So we have 15 point defects in crystals that contain boron. For each, the table shows the change in volume per atom, density of states near the Fermi level and distance to the site's neighbours, calculated with r2SCAN. The code was VASP 6.6.1.

| crystal | crystal structure | defect | change in volume (%) | DOS within 0.4 eV of the Fermi level (states/eV per atom) | mean distance to neighbours (Å) |
|---|---|---|---|---|---|
| WB2 | P6_3/mmc | 12.5% Al | 11.5 | 0.4 | 2.1455 |
| Ni2B | I4/mcm | Pt-doped, cell of 24 atoms | 3.1 | 0.6 | 2.5198 |
| LaRh3B | Pm-3m | 12.5% Al | 2.7 | 0.6 | 2.3157 |
| Re7B3 | P6_3mc | 16.7% S | 2.7 | 0.5 | 2.3123 |
| Ta3Nb3B4C2 | P-3m1 | P-doped, cell of 36 atoms | 2.6 | 0.3 | 2.4683 |
| V5SiB2 | I4/mcm | 5% Nb | 1.7 | 0.4 | 2.5740 |
| Cr2AlB2 | Cmmm | 10% V | 0.9 | 0.6 | 2.1904 |
| YRu3B2 | P6/mmm | 25% Lu | -0.4 | 0.6 | 3.1212 |
| TiB | Pnma | W-doped, cell of 32 atoms | -0.6 | 0.4 | 2.3700 |
| GaB2As3 | P3m1 | 25% Si | -0.7 | 0.2 | 2.3612 |
| B13C2 | R-3m | 1.92% N | -0.7 | 0.1 | 1.7834 |
| LuRuB4 | Pbam | 6.25% C | -0.8 | 0.2 | 1.7420 |
| ScB2 | P6/mmm | C-doped, cell of 24 atoms | -1.5 | 0.3 | 1.7719 |
| GaBSb2 | R3m | 7.14% Ge | -2.4 | 0.1 | 2.3054 |
| LaBC | I4mm | Lu-doped, cell of 24 atoms | -2.9 | 0.2 | 2.7619 |

Put the change in volume per atom next to the density of states near the Fermi level. Mostly, when one goes up, so does the other. The trend isn't perfect. Compare WB2 with 12.5% Al with Cr2AlB2 with 10% V. Change in volume per atom: 11.5 % and 0.9 %. Density of states near the Fermi level: 0.4 states/eV per atom and 0.6 states/eV per atom. So WB2 with 12.5% Al has the larger change in volume per atom, but its density of states near the Fermi level is lower. The change in volume per atom runs from -2.9 % for Lu-doped LaBC up to 11.5 % for WB2 with 12.5% Al.